**Computed mean nearest-neighbour distance and minimum direct gap of selected crystals of space group I4_1/amd**

We calculated the mean nearest-neighbour distance and minimum direct gap of 9 crystals of space group I4_1/amd with optB88-vdW, using SIESTA 5.4.2. The table shows the results. The column for mean atomic mass follows from the formula of each crystal and does not depend on the calculations.

| crystal | mean nearest-neighbour distance (Å) | minimum direct gap (eV) | mean atomic mass (u) |
|---|---|---|---|
| CaZnO2 | 2.1158 | 2.9 | 34.4 |
| ScVO4 | 1.7892 | 2.5 | 26.6 |
| MgZnO2 | 2.1189 | 3.0 | 30.4 |
| BiVO4 | 1.8489 | 2.8 | 54.0 |
| NaLuO2 | 2.2560 | 4.0 | 57.5 |
| LaVO4 | 1.8549 | 2.9 | 42.3 |
| ZrO2 | 2.0859 | 4.0 | 41.1 |
| YVO4 | 1.8214 | 2.8 | 34.0 |
| HfO2 | 2.0690 | 4.6 | 70.2 |

- As a tendency, the minimum direct gap increases with the mean nearest-neighbour distance, so crystals with a larger mean nearest-neighbour distance mostly show a larger minimum direct gap.
- MgZnO2 goes against this tendency: its mean nearest-neighbour distance is larger than that of HfO2 (2.1189 Å against 2.0690 Å), yet its minimum direct gap is smaller (3.0 eV against 4.6 eV).
- HfO2 has the largest minimum direct gap in the table, 4.6 eV, and ScVO4 has the smallest, 2.5 eV.